The table below lists the volume per atom and maximum zone-centre phonon frequency without LO shift of 10 crystals that contain cadmium, calculated with PBE in VASP.

```
crystal	structure	volume per atom (Å³)	max. phonon at Γ, no LO shift (cm⁻¹)
CdSiSbN	P3m1	21.76	835.6
TiCd2GeO6	R3	12.08	644.5
CdPtF6	R-3	14.91	578.9
Mg3Zn2CdTe6	P3m1	33.10	273.7
CdPb2S3	P-3m1	24.86	234.2
AlCd3	P4/mmm	21.38	189.1
HgCdSe2	Pmn2_1	30.37	174.3
Zn2CdTe3	Cmc2_1	31.60	169.6
CsCdBr3	P6_3/mmc	37.30	169.0
Sr3Cd	Fm-3m	41.71	111.1
```

Among these crystals, the highest maximum zone-centre phonon frequency without LO shift belongs to CdSiSbN, at 835.6 cm⁻¹, and the lowest to Sr3Cd, at 111.1 cm⁻¹. Where the volume per atom is larger, the maximum zone-centre phonon frequency without LO shift is in most cases lower. This does not hold for CdSiSbN and CdPtF6. The volume per atom of CdSiSbN is larger (21.76 Å³ against 14.91 Å³), while its maximum zone-centre phonon frequency without LO shift is higher (835.6 cm⁻¹ against 578.9 cm⁻¹). In the data for Mg3Zn2CdTe6 and AlCd3, too, the tendency does not hold. The volume per atom is larger for Mg3Zn2CdTe6 (33.10 Å³) than for AlCd3 (21.38 Å³), yet the maximum zone-centre phonon frequency without LO shift of Mg3Zn2CdTe6 is higher, with 273.7 cm⁻¹ against 189.1 cm⁻¹. Although the volume per atom of CdSiSbN (21.76 Å³) is close to that of AlCd3 (21.38 Å³), their maximum zone-centre phonon frequency without LO shift differs clearly, at 835.6 cm⁻¹ and 189.1 cm⁻¹.

Volumes from PBE tend to be slightly larger than measured ones, which makes the densities slightly too low. Some of these crystals exist only on paper, and calculations like these cannot tell which of them can be made.